This report covers 19 crystals that contain vanadium. Their volume per atom, maximum atomic spin moment and formation energy were obtained from PBE+U calculations carried out in VASP 6.6.1 and are given in the following table. The mean atomic mass listed in the table is not a result of the calculations but follows directly from the chemical formula.

```
crystal              volume per atom (Å³)  max. spin moment of an atom (μB)  mean atomic mass (u)  formation energy (eV/atom)
LaV2SbO8 (I-4m2)                    14.86                               0.0                 40.88                       -2.63
Cs2V2Bi2O7 (Imm2)                   24.16                               1.9                 69.05                       -1.94
La2VZnO6 (R-3)                      12.46                               1.0                 49.01                       -3.08
Sr4MgV3O12 (P1)                     12.18                               1.0                 35.98                       -2.95
Na2V2NiO7 (P1)                      15.35                               1.8                 26.55                       -2.15
K3YV2O8 (P-3m1)                     17.18                               0.0                 31.15                       -2.74
Ba3VO4F (I4/mcm)                    17.83                               1.8                 60.66                       -3.05
VCoAgO4 (Pnma)                      12.41                               2.7                 40.25                       -1.63
ScVGe2O7 (Cmme)                     10.88                               1.9                 32.10                       -2.58
Cs2VO3 (Cmcm)                       20.28                               1.1                 60.79                       -2.21
Sr3TiV2O9 (P-3m1)                   12.54                               1.8                 37.11                       -3.09
Rb3V2F9 (P6_3/mmc)                  17.78                               1.9                 37.80                       -3.19
Ba5Ta2V2O15 (P-3m1)                 14.07                               0.0                 57.93                       -3.12
V3CrPb4O13 (R3m)                    13.03                               2.9                 59.12                       -2.04
VCdGeO5 (C2/c)                      12.25                               1.0                 39.50                       -2.09
Na3LiV2O6 (C2/c)                    10.83                               1.1                 22.82                       -2.29
Li6V2O7 (C2/m)                       9.08                               1.0                 17.03                       -2.41
Li8VO5F (P6_3)                       9.93                               1.9                 13.70                       -2.30
GdVO4 (I4_1/amd)                    14.30                               6.8                 45.36                       -3.17
```

In general, the higher the mean atomic mass, the larger the volume per atom, with some exceptions. One departure from the trend concerns La2VZnO6 and K3YV2O8. With a mean atomic mass of 49.01 u, La2VZnO6 lies above K3YV2O8 at 31.15 u, but its volume per atom, 12.46 Å³, is smaller than that of K3YV2O8, 17.18 Å³. The largest volume per atom in the table belongs to Cs2V2Bi2O7 (24.16 Å³), the smallest to Li6V2O7 (9.08 Å³).